## Density of states near the Fermi level, lattice parameter a, Fermi velocity and formation energy of crystals of the NiAs type that contain tellurium

This table holds density of states near the Fermi level, lattice parameter a, Fermi velocity and formation energy for 6 crystals of the NiAs type that contain tellurium. The values come from PBE calculations run in Quantum ESPRESSO.

| crystal | DOS within 0.2 eV of the Fermi level (states/eV per atom) | a (Å) | mean Fermi velocity (×10⁵ m/s) | formation energy (eV/atom) |
|---|---|---|---|---|
| ZnTe | 0.29 | 4.08 | 5.115 | -0.15 |
| RhTe | 0.68 | 4.09 | 5.424 | -0.25 |
| CoTe | 0.91 | 3.93 | 3.337 | 0.03 |
| CrTe | 1.23 | 4.15 | 2.888 | 0.02 |
| AsTe | 0.61 | 4.01 | 8.440 | 0.20 |
| CdTe | 0.22 | 4.34 | 4.461 | -0.25 |

CdTe tops the table in lattice parameter a with 4.34 Å, while CoTe comes last with 3.93 Å. In most pairs, the crystal with the higher formation energy has the smaller lattice parameter a. CrTe and ZnTe go against this. The formation energy is 0.02 eV/atom for CrTe and -0.15 eV/atom for ZnTe, while the lattice parameter a is 4.15 Å for CrTe and 4.08 Å for ZnTe, so CrTe has the larger lattice parameter a despite its higher formation energy.